Calculated change in volume per atom and density of states near the Fermi level for point defects in crystals that contain tantalum

PBEsol calculations in VASP 6.6.1 supply the change in volume per atom and density of states near the Fermi level for the 9 point defects in crystals that contain tantalum of this table.

```
crystal,crystal structure,defect,change in volume (%),DOS within 0.4 eV of the Fermi level (states/eV per atom)
Ta2NbN3,P3,25% Sb,7.35,0.30
TaNbN2,P-3m1,12.5% S,5.27,0.33
TiTaSi2,P-6m2,25% Zr,2.77,0.52
Hf2Ta2NbC5,R-3m,20% B,1.69,0.28
TaNbC2,R-3m,"Zr-doped, cell of 32 atoms",0.84,0.33
ScTaC2,Pmmn,6.25% B,0.66,0.20
HfTa2C3,I4/mmm,20% Zr,0.26,0.29
ZrTa3C4,C2/m,16.7% W,-0.93,0.32
Ta2Si3C5,I-4m2,10% N,-1.16,0.45
```

The change in volume per atom does not follow the density of states near the Fermi level in any clear way here.